For each of 8 point defects in crystals that contain palladium, the table gives the change in volume per atom and distance to the site's neighbours as calculated with PET-OMat-S in UPET 0.3.1.

```
crystal    crystal structure                                                              defect  change in volume (%)  mean distance to neighbours (Å)
Na2PdC2                P-3m1  Ga-doped, −2% biaxial strain in the (0001) plane, cell of 30 atoms                 0.479                           1.8424
Al2Pd           antifluorite                                                            12.5% Pt                 0.014                           2.5653
Ni2Pd4Ge3               Amm2                                                              25% Li                -2.274                           2.5670
PdPtGe                 P-62m                                          Al-doped, cell of 27 atoms                -0.245                           2.6309
LaPd2As2              I4/mmm                                          Au-doped, cell of 25 atoms                 1.099                           2.6432
Zn2NiPd                 Pmmm                                          Fe-doped, cell of 32 atoms                -0.700                           2.6746
PdIrGe                P4/nmm                                          Ru-doped, cell of 24 atoms                -0.233                           2.7599
SrPd2As2              P4/mmm                                                              25% In                 5.801                           2.7746
```

Across the table, the distance to the site's neighbours and the change in volume per atom vary without a clear pattern between them. The largest distance to the site's neighbours in the table belongs to SrPd2As2 with 25% In (2.7746 Å), the smallest to Ga-doped Na2PdC2 (1.8424 Å). The distance to the site's neighbours hardly differs between Ru-doped PdIrGe (2.7599 Å) and SrPd2As2 with 25% In (2.7746 Å), while the change in volume per atom does: -0.233 % against 5.801 %.